The table lists 12 crystals of space group Pm. For each one it gives the Debye temperature and bulk modulus. All values were calculated with PBEsol in VASP.

| crystal | elastic Debye temperature (K) | bulk modulus (GPa) |
|---|---|---|
| In4TeS3 | 211.3 | 32.7 |
| In4SeS3 | 220.1 | 33.1 |
| ScAlIn2N4 | 458.0 | 150.5 |
| Mg2ZnCdTe2O2 | 249.1 | 60.6 |
| Al3BAs2P2 | 488.3 | 88.8 |
| Zn4TeSeS2 | 287.1 | 65.5 |
| SrCa3Br2N2 | 360.3 | 57.3 |
| Mg2ZnCdS3O | 302.9 | 72.7 |
| CaY2Te3Se | 227.1 | 37.9 |
| Y2Ti4AgAuO12 | 306.2 | 79.0 |
| Al2B2PN3 | 914.7 | 203.0 |
| Mg2ZnCdO4 | 392.7 | 120.8 |

As a rule, a higher bulk modulus comes with a higher Debye temperature. There may be exceptions. The trend is not strict. For Zn4TeSeS2 the bulk modulus is 65.5 GPa, for SrCa3Br2N2 it is 57.3 GPa. So Zn4TeSeS2 has the higher bulk modulus. But the Debye temperature of Zn4TeSeS2 (287.1 K) is lower than that of SrCa3Br2N2 (360.3 K). In4TeS3 has the lowest Debye temperature of all entries. Al2B2PN3 has the highest Debye temperature. Group the crystals by whether they contain aluminium. The 3 that do have a mean Debye temperature of 620.3 K. Those that do not have a mean of 284.1 K.

Keep in mind that some of these crystals exist only on paper. Calculations like these cannot tell whether all of them can be made.